**Calculated change in volume per atom and distance to the site's neighbours for point defects in crystals that contain magnesium**

The table below lists the change in volume per atom and distance to the site's neighbours of 16 point defects in crystals that contain magnesium, all calculated with MACE-MPA-0 in MACE.

| crystal | crystal structure | defect | change in volume (%) | mean distance to neighbours (Å) |
|---|---|---|---|---|
| MgZrCu2C2 | P4/mmm | 12.5% N | -1.0 | 1.92 |
| MgZn4Cd3O8 | Cm | 25% Cu | -0.4 | 2.03 |
| MgTiO3 | R-3 | 25% Nb | 1.7 | 2.05 |
| MgO | rock salt | Ni-doped, cell of 54 atoms | -0.1 | 2.13 |
| MgZrN2 | R-3m | Al-doped, cell of 28 atoms | -2.0 | 2.17 |
| MgCdSn2O6 | R3 | 12.5% In | 0.5 | 2.21 |
| MgCdF4 | Cmmm | 12.5% O, +1.5% biaxial strain in the (010) plane | -0.9 | 2.21 |
| MgZnO2 | P3m1 | 11.1% Sb, −1% biaxial strain in the (0001) plane | 2.6 | 2.23 |
| MgCd3O4 | Amm2 | Ag-doped, cell of 32 atoms | 1.1 | 2.36 |
| MgZnSe2 | P3m1 | Ga-doped, cell of 36 atoms | -0.4 | 2.51 |
| MgCd3S4 | P-43m | Se-doped, cell of 32 atoms | 0.9 | 2.64 |
| KNaMg2As2 | Pmm2 | Si-doped, −1.5% biaxial strain in the (100) plane, cell of 24 atoms | 0.4 | 2.70 |
| MgSnAs2 | I-42d | Sb-doped, cell of 32 atoms | 1.5 | 2.77 |
| MgPd3 | Cu3Au type | 11.1% Ce | 1.7 | 2.88 |
| Mg | hcp | 2.78% Si | -1.3 | 3.11 |
| YMgTl | P-62m | 11.1% Al | -0.8 | 3.28 |

Sorting by change in volume per atom tells little about the distance to the site's neighbours here, as the two do not appear to be related. Of all the entries, YMgTl with 11.1% Al shows the largest distance to the site's neighbours (3.28 Å) and MgZrCu2C2 with 12.5% N the smallest (1.92 Å).